A comparison of volumes per atom across crystals with the cubic perovskite structure that contain oxygen

This section turns to 7 crystals with the cubic perovskite structure that contain oxygen, whose volumes per atom were computed with PBEsol+D3 as implemented in GPAW and are listed in the table that follows. The mean atomic mass requires no calculation, since it is fixed by the chemical formula alone.

| crystal | mean atomic mass (u) | volume per atom (Å³) |
|---|---|---|
| SrFeO3 | 38 | 10.80 |
| BaTaO3 | 73 | 13.43 |
| SrNbO3 | 46 | 12.81 |
| HfPbO3 | 87 | 13.90 |
| PbZrO3 | 69 | 14.03 |
| BaPbO3 | 79 | 15.49 |
| KAlO3 | 23 | 10.98 |

Within this set, BaPbO3 has the largest volume per atom, at 15.49 Å³, whereas SrFeO3 has the smallest volume per atom, at 10.80 Å³. Looking across the table, the volume per atom is mostly larger where the mean atomic mass is higher, even if this does not hold for every pair of crystals.

SrFeO3 runs against this tendency: its mean atomic mass of 38 u is higher than that of KAlO3 (23 u), yet its volume per atom, 10.80 Å³, is smaller than the 10.98 Å³ found for KAlO3. Averaging the volume per atom separately gives 14.47 Å³ for the 3 crystals that contain lead and 12.01 Å³ for the rest of the table.